# Table of density of states near the Fermi level, band gap and mean nearest-neighbour distance for crystals that contain bromine

This section reports density of states near the Fermi level, band gap and mean nearest-neighbour distance of 15 crystals that contain bromine, computed with PBEsol in CP2K 2026.2. The mean atomic mass is not a calculated quantity. It follows directly from the chemical formula.

<table>
<tr><th>crystal</th><th>structure</th><th>DOS within 0.2 eV of the Fermi level (states/eV per atom)</th><th>mean atomic mass (u)</th><th>band gap (eV)</th><th>mean nearest-neighbour distance (Å)</th></tr>
<tr><td>Ni2PBr</td><td>P-6m2</td><td>0.9</td><td>57</td><td>0.0</td><td>2.3714</td></tr>
<tr><td>Ca2SnPBr3</td><td>P4/mmm</td><td>0.1</td><td>67</td><td>0.0</td><td>2.9310</td></tr>
<tr><td>TaCu2BrN2</td><td>P-6m2</td><td>0.7</td><td>69</td><td>0.0</td><td>2.1375</td></tr>
<tr><td>Bi2Sb2P3Br3</td><td>Cm</td><td>0.3</td><td>99</td><td>0.0</td><td>2.6509</td></tr>
<tr><td>NbCu2BrN2</td><td>P-6m2</td><td>0.7</td><td>55</td><td>0.0</td><td>2.1298</td></tr>
<tr><td>Ni2BrN</td><td>P-6m2</td><td>1.0</td><td>53</td><td>0.0</td><td>2.2071</td></tr>
<tr><td>RbHgBr3</td><td>cubic perovskite</td><td>0.2</td><td>105</td><td>0.0</td><td>3.0069</td></tr>
<tr><td>Cu2PBrN2</td><td>P-6m2</td><td>0.3</td><td>44</td><td>0.0</td><td>2.1509</td></tr>
<tr><td>TlHgBr3</td><td>cubic perovskite</td><td>0.2</td><td>129</td><td>0.0</td><td>2.9762</td></tr>
<tr><td>In2Ni3PBr</td><td>R3m</td><td>0.5</td><td>74</td><td>0.0</td><td>2.3404</td></tr>
<tr><td>Cu2PBr</td><td>R3m</td><td>0.5</td><td>59</td><td>0.0</td><td>2.2574</td></tr>
<tr><td>Fe2PBr</td><td>R3m</td><td>1.0</td><td>56</td><td>0.0</td><td>2.1910</td></tr>
<tr><td>NaHgBr3</td><td>cubic perovskite</td><td>0.2</td><td>93</td><td>0.0</td><td>2.9830</td></tr>
<tr><td>VCuBr2F</td><td>P2/m</td><td>0.5</td><td>59</td><td>0.0</td><td>2.3004</td></tr>
<tr><td>KHgBr3</td><td>cubic perovskite</td><td>0.2</td><td>96</td><td>0.0</td><td>2.9984</td></tr>
</table>

There is a tendency for the mean nearest-neighbour distance to be larger in crystals whose mean atomic mass is higher, with some exceptions. A counterexample is TaCu2BrN2 against Ni2PBr: its mean atomic mass is higher (69 u against 57 u), but its mean nearest-neighbour distance of 2.1375 Å is smaller than the 2.3714 Å of Ni2PBr. RbHgBr3 has the largest mean nearest-neighbour distance in this set (3.0069 Å). The smallest value is that of NbCu2BrN2 (2.1298 Å).